## Crystals that contain copper compared by density and volume per atom

We calculated the density and volume per atom for 9 crystals that contain copper, using r2SCAN in the unnamed plane-wave code, and collected the results in the table that follows. Unlike the other columns, the mean atomic mass follows from the formula alone.

```
crystal                mean atomic mass (u)  density (g/cm³)  volume per atom (Å³)
CuPbTe2 (P4/nmm)                      131.5             7.45                  29.3
MgCuBi (half-Heusler)                  98.9             7.67                  21.4
Cu6PtRh (P-6m2)                        84.9            11.44                  12.3
InCu2N (R-3m)                          64.0             7.87                  13.5
VCu3 (P4/mmm)                          60.4             8.45                  11.9
TaCuO3 (R-3c)                          58.5             8.83                  11.0
BaSrCuO3 (Pmmn)                        56.1             5.93                  15.7
MgZn2Cu (P4/mmm)                       54.7             6.20                  14.6
AlCu3 (Fm-3m)                          54.4             7.47                  12.1
```

If you run down the column, CuPbTe2 has the largest volume per atom at 29.3 Å³, and TaCuO3 has the smallest at 11.0 Å³. Looking across the table, a higher density tends to come with a smaller volume per atom. An exception is CuPbTe2: its density is higher than that of BaSrCuO3 (7.45 g/cm³ against 5.93 g/cm³), yet its volume per atom is larger (29.3 Å³ against 15.7 Å³). Although each atom in CuPbTe2 takes up more room than in BaSrCuO3, the mean atomic mass of CuPbTe2 is 131.5 u against 56.1 u, and that heavier mass is what makes CuPbTe2 the denser crystal. Another exception shows up when you put MgCuBi next to MgZn2Cu. The density of MgCuBi is higher, 7.67 g/cm³ to 6.20 g/cm³, while its volume per atom is larger, 21.4 Å³ to 14.6 Å³. So MgCuBi has the larger volume per atom and still the higher density, because on average its atoms are heavier, at 98.9 u compared with 54.7 u for MgZn2Cu. CuPbTe2 and AlCu3 have nearly the same density, 7.45 g/cm³ and 7.47 g/cm³, yet their volumes per atom are clearly apart, at 29.3 Å³ and 12.1 Å³.